Calculations with LDA in FLEUR have now been completed for 6 crystals that contain strontium, and the table presents the resulting minimum direct gaps. All calculations start from structures that had previously been relaxed with r2SCAN. The mean atomic mass is given by the composition and is therefore independent of the calculations reported here.

```
crystal               minimum direct gap (eV)  mean atomic mass (u)
SrTiO3 (R-3)                              3.7                 36.70
Sr2NbGaO6 (Fm-3m)                         3.3                 43.39
Sr2Si (antifluorite)                      0.3                 67.78
Sr6GeO8 (Fm-3m)                           1.7                 48.42
SrS (rock salt)                           2.8                 59.84
Sr2NbAlO6 (Fm-3m)                         3.0                 39.11
```

A larger minimum direct gap is, for the most part, accompanied by a lower mean atomic mass. The comparison of Sr2NbGaO6 with Sr2NbAlO6 runs against this tendency. Although the minimum direct gap of Sr2NbGaO6 is larger, at 3.3 eV compared with 3.0 eV, its mean atomic mass of 43.39 u is higher than the 39.11 u of Sr2NbAlO6. The largest minimum direct gap in the table belongs to SrTiO3 (3.7 eV), the smallest to Sr2Si (0.3 eV).